The mean nearest-neighbour distance and surface energy of 16 films that contain oxygen are tabulated below. I obtained them from calculations with SevenNet-0, carried out in SevenNet.

```
crystal,crystal structure,film,mean nearest-neighbour distance (Å),surface energy (J/m²)
ThSiO4(110),I4_1/amd,7.6 Å,1.77,1.105
RbSrCO3F(11-20),P-6m2,7.9 Å,1.86,0.436
ScAlCu2O4(11-20),P-3m1,6.0 Å,1.86,0.844
TiO2(010),Pbca,9.3 Å,1.86,0.747
Li3Al2GaO6(100),C2/m,8.7 Å,1.89,1.794
ZrTiO4(001),P2/c,5.1 Å,1.92,0.897
GaInO3(100),C2/m,6.5 Å,1.93,0.360
Ta2O5(010),Pmmn,19.5 Å,1.94,0.611
Zn2CdO3(010),Imm2,5.1 Å,1.95,0.808
ScGaO3(10-10),P6_3/mmc,11.4 Å,1.99,0.667
MgZnO2(010),C2/m,7.6 Å,2.06,1.793
Hf3O8(010),Cmmm,11.2 Å,2.06,0.820
NbO(110),Pm-3m,7.9 Å,2.08,1.588
HfSO(001),P2_13,5.7 Å,2.10,1.172
Sr2VO4(001),I4/mmm,19.2 Å,2.13,0.603
LaYO3(11-20),P3m1,5.7 Å,2.23,1.093
```

Comparing surface energy with mean nearest-neighbour distance across these crystals gives no recognisable trend. The surface energy ranges from 0.360 J/m² for GaInO3(100) to 1.794 J/m² for Li3Al2GaO6(100).